Let us work through a set of 10 crystals of space group R-3m. Their shear modulus, elastic constant C11, formation energy and density were calculated with SevenNet at the SevenNet-0 level and are listed below.

| crystal | shear modulus (GPa) | C11 (GPa) | formation energy (eV/atom) | density (g/cm³) |
|---|---|---|---|---|
| WB3 | 117 | 494 | -0.32 | 9.6 |
| Ta3Mo2 | 34 | 271 | -0.24 | 14.2 |
| Fe2Co3Pd3 | 33 | 269 | 0.02 | 9.7 |
| Ga5Co2Ru3 | 57 | 264 | -0.33 | 9.6 |
| Co3RuSi8 | 13 | 173 | -0.45 | 5.2 |
| FePd | 50 | 154 | -0.07 | 9.8 |
| HfZn3Al3 | 30 | 134 | -0.13 | 5.9 |
| LaY4As5 | 33 | 112 | -1.55 | 5.6 |
| Pb2TeSe | 21 | 66 | -0.51 | 7.9 |
| YbPbTe2 | 19 | 57 | -1.03 | 7.8 |

In most rows, the elastic constant C11 is higher when the shear modulus is higher. This is a tendency rather than a strict rule. Compare LaY4As5 and Co3RuSi8. LaY4As5 has the higher shear modulus, 33 GPa against 13 GPa. But its elastic constant C11, 112 GPa, is lower than the 173 GPa of Co3RuSi8.